This page collects 8 point defects in crystals that contain tantalum together with their density of states near the Fermi level, change in volume per atom and distance to the site's neighbours, which we calculated with r2SCAN using the unnamed code.

| crystal | crystal structure | defect | DOS within 0.4 eV of the Fermi level (states/eV per atom) | change in volume (%) | mean distance to neighbours (Å) |
|---|---|---|---|---|---|
| YTaC2 | R-3m | Zr-doped, cell of 28 atoms | 0.2 | 1.41 | 2.33 |
| TaNbN2 | P-6m2 | O-doped, cell of 48 atoms | 0.1 | 0.21 | 2.25 |
| TaSi2 | Fddd | 25% Zr | 0.3 | 2.80 | 2.90 |
| Ta2Nb2C3 | R3m | V-doped, cell of 28 atoms | 0.3 | -1.02 | 2.02 |
| TaNb2N3 | Amm2 | 11.1% W | 0.1 | -0.28 | 2.20 |
| TaMoN2 | P-6 | 11.1% Nb | 0.5 | 0.03 | 2.17 |
| Sc5Ta5Ge6 | Pm | 16.7% Bi | 0.6 | 3.85 | 2.96 |
| Ta | bcc | 1.85% Y | 1.3 | 0.65 | 3.00 |

The largest change in volume per atom in the table belongs to Sc5Ta5Ge6 with 16.7% Bi (3.85 %), and the smallest to V-doped Ta2Nb2C3 (-1.02 %). As a rule of thumb for this table, a larger change in volume per atom goes along with a larger distance to the site's neighbours, though not in every case. One exception to this is TaSi2 with 25% Zr, which has a larger change in volume per atom than Ta with 1.85% Y (2.80 % against 0.65 %), yet its distance to the site's neighbours of 2.90 Å is smaller than the 3.00 Å of Ta with 1.85% Y.